Calculations with HSE06 in VASP 6.6.1 supply the lattice parameter a and density of the 7 crystals with the rock-salt structure shown below. The values of mean atomic mass are taken from the formula of each crystal and were not calculated.

| crystal | mean atomic mass (u) | a (Å) | density (g/cm³) |
|---|---|---|---|
| InAs | 94.9 | 5.6943 | 6.8 |
| SnS | 75.4 | 5.7893 | 5.2 |
| BN | 12.4 | 3.4688 | 3.9 |
| NaCl | 29.2 | 5.6513 | 2.2 |
| ZrN | 52.6 | 4.5624 | 7.4 |
| BiTe | 168.3 | 6.4083 | 8.5 |
| KCl | 37.3 | 6.3525 | 1.9 |

The lattice parameter a ranges from 3.4688 Å for BN to 6.4083 Å for BiTe. The lattice parameter a generally increases with the mean atomic mass. Where the mean atomic mass is higher, the lattice parameter a is for the most part larger too. Compare InAs and KCl: the mean atomic mass is higher for InAs (94.9 u against 37.3 u), whereas the lattice parameter a of InAs is smaller (5.6943 Å against 6.3525 Å). This does not follow the tendency.